Crystals that contain phosphorus and their minimum optical phonon frequency, volume per atom and density

Below you'll find 12 crystals that contain phosphorus with their minimum optical phonon frequency, volume per atom and density. These are calculated values. The method was MACE-MPA-0, run in MACE 0.3.16.

<table>
<tr><th>crystal</th><th>min. optical phonon at Γ (cm⁻¹)</th><th>volume per atom (Å³)</th><th>density (g/cm³)</th></tr>
<tr><td>Na3Li3P2 (Pmmm)</td><td>-62</td><td>25.4</td><td>1.24</td></tr>
<tr><td>Al5P3N2 (R3m)</td><td>70</td><td>16.4</td><td>2.59</td></tr>
<tr><td>B2PN (P3m1)</td><td>270</td><td>9.1</td><td>3.05</td></tr>
<tr><td>GaB5P6 (Cm)</td><td>89</td><td>12.8</td><td>3.35</td></tr>
<tr><td>Al3GaIn2P6 (Cm)</td><td>66</td><td>22.6</td><td>3.47</td></tr>
<tr><td>AlInP2 (R3m)</td><td>88</td><td>23.6</td><td>3.59</td></tr>
<tr><td>TiP (P6_3/mmc)</td><td>127</td><td>15.4</td><td>4.25</td></tr>
<tr><td>Mg2PbP2 (P-4m2)</td><td>68</td><td>22.1</td><td>4.78</td></tr>
<tr><td>ZrZn4Sb2P2 (P4/mmm)</td><td>36</td><td>22.3</td><td>5.44</td></tr>
<tr><td>B4Sb3P (P-43m)</td><td>105</td><td>16.7</td><td>5.47</td></tr>
<tr><td>NiP (Cmcm)</td><td>91</td><td>12.2</td><td>6.08</td></tr>
<tr><td>Ta4PBr (P4mm)</td><td>49</td><td>19.8</td><td>11.69</td></tr>
</table>

The highest density belongs to Ta4PBr, with 11.69 g/cm³. The lowest belongs to Na3Li3P2, with 1.24 g/cm³. In this set, the volume per atom doesn't follow the density in any clear direction. Take the mean atomic mass in u and divide it by the volume per atom in Å³. Multiply by 1.6605. That gives the density in g/cm³. The phonon frequencies are listed in the table. Imaginary frequencies appear there with a negative sign. A structure with such a frequency is not stable in this form.